## Table of volume per atom and maximum atomic spin moment for crystals of space group R-3m

For 14 crystals of space group R-3m I calculated the volume per atom and maximum atomic spin moment with PBEsol, running the calculations in VASP. The results are in the table that follows. I did not calculate the mean atomic mass. It comes directly from the chemical formula.

| crystal | volume per atom (Å³) | max. spin moment of an atom (μB) | mean atomic mass (u) |
|---|---|---|---|
| CoCu3Pt4O8 | 10.68 | 0.2 | 72.4 |
| Nb6Co7 | 13.18 | 0.6 | 74.6 |
| Li3PdRu3O8 | 9.95 | 0.9 | 37.2 |
| Li3Ni3TeO8 | 9.79 | 1.3 | 30.2 |
| CoNiCu4 | 13.17 | 1.4 | 62.0 |
| Co3Ag2 | 13.03 | 1.7 | 78.5 |
| Fe6PdSn4 | 14.98 | 2.1 | 83.3 |
| Fe3Ni2 | 11.00 | 2.6 | 57.0 |
| MnCo3 | 10.88 | 2.7 | 57.9 |
| CdFe2Co4Si | 11.60 | 2.7 | 61.0 |
| CuCrO2 | 10.76 | 2.8 | 36.9 |
| CrFeCo4Ge2 | 11.35 | 2.8 | 61.1 |
| Mn2TeO | 15.05 | 3.8 | 63.4 |
| Dy | 29.94 | 4.6 | 162.5 |

As a tendency, the volume per atom and the mean atomic mass rise together in this table. CdFe2Co4Si and CoCu3Pt4O8 go against this: with 11.60 Å³ against 10.68 Å³, CdFe2Co4Si has the larger volume per atom, while its mean atomic mass (61.0 u) is lower than that of CoCu3Pt4O8 (72.4 u). The tendency is likewise broken by Mn2TeO and Co3Ag2: the volume per atom is larger for Mn2TeO (15.05 Å³) than for Co3Ag2 (13.03 Å³), but the mean atomic mass is lower for Mn2TeO (63.4 u) than for Co3Ag2 (78.5 u). Of all the crystals here, Dy has the largest volume per atom (29.94 Å³), while Li3Ni3TeO8 has the smallest (9.79 Å³). I should add that such calculations leave open whether each of these crystals can be made. Some of them exist only on paper.